Computed density of states near the Fermi level, net spin moment per atom and lattice parameter a of selected crystals of space group P4/mmm that contain oxygen

The table lists the density of states near the Fermi level, net spin moment per atom and lattice parameter a of 10 crystals of space group P4/mmm that contain oxygen, as calculated at the rev-vdW-DF2 level with VASP 6.6.1.

| crystal | DOS within 0.2 eV of the Fermi level (states/eV per atom) | net moment per atom (μB) | a (Å) |
|---|---|---|---|
| CuSn3O4 | 0.461 | 0.05 | 3.4166 |
| ZnFeO2 | 0.515 | 0.74 | 3.7862 |
| FePbCO2 | 0.424 | 0.31 | 3.9808 |
| CrCdO2 | 0.613 | 0.79 | 3.8887 |
| SrFeCO2 | 0.376 | 0.33 | 4.0198 |
| BaFeCO2 | 0.368 | 0.33 | 4.1424 |
| CdCoO2 | 0.826 | 0.42 | 3.7888 |
| CdFeO2 | 0.556 | 0.79 | 3.8596 |
| La2AlCoO6 | 0.309 | 0.05 | 3.7921 |
| CaFeCO2 | 0.394 | 0.30 | 3.9224 |

Crystals with a larger net spin moment per atom tend to have a higher density of states near the Fermi level as well. Not every pair fits. For BaFeCO2 the net spin moment per atom is 0.33 μB and the density of states near the Fermi level is 0.368 states/eV per atom. For CuSn3O4 they are 0.05 μB and 0.461 states/eV per atom. The density of states near the Fermi level of BaFeCO2 is lower, although its net spin moment per atom is larger. In the series CaFeCO2 0.394 states/eV per atom, SrFeCO2 0.376 states/eV per atom, BaFeCO2 0.368 states/eV per atom, where a single element is replaced by the next element down its group, the density of states near the Fermi level falls at each step. When the crystals are divided according to whether they contain cadmium, mean densities of states near the Fermi level of 0.665 states/eV per atom (for the 3 that do) and 0.407 states/eV per atom (for the others) are found.